# Crystals that contain bismuth: formation energy and shear modulus

Below are formation energy and shear modulus for 6 crystals that contain bismuth. All values come from r2SCAN calculations run in the unnamed code.

```
crystal             formation energy (eV/atom)  shear modulus (GPa)
Cd2BiSbO6 (R3)                         −1.3925                   43
CdBiO3 (R3)                            −1.1504                   38
PtBi (NiAs type)                       −0.2770                   33
In4BiAs3 (P-43m)                       −0.2779                   24
In4Bi3As (P-43m)                       −0.1299                   18
InBi (zinc blende)                     −0.0828                   17
```

No crystal in the table exceeds the shear modulus of Cd2BiSbO6, 43 GPa, and none falls below that of InBi, 17 GPa. Formation energy and shear modulus mostly change in opposite directions, with higher formation energies going along with lower shear moduli. Compare PtBi and In4BiAs3. With −0.2770 eV/atom, the formation energy of PtBi is higher than the −0.2779 eV/atom of In4BiAs3, yet its shear modulus, 33 GPa, is higher than 24 GPa.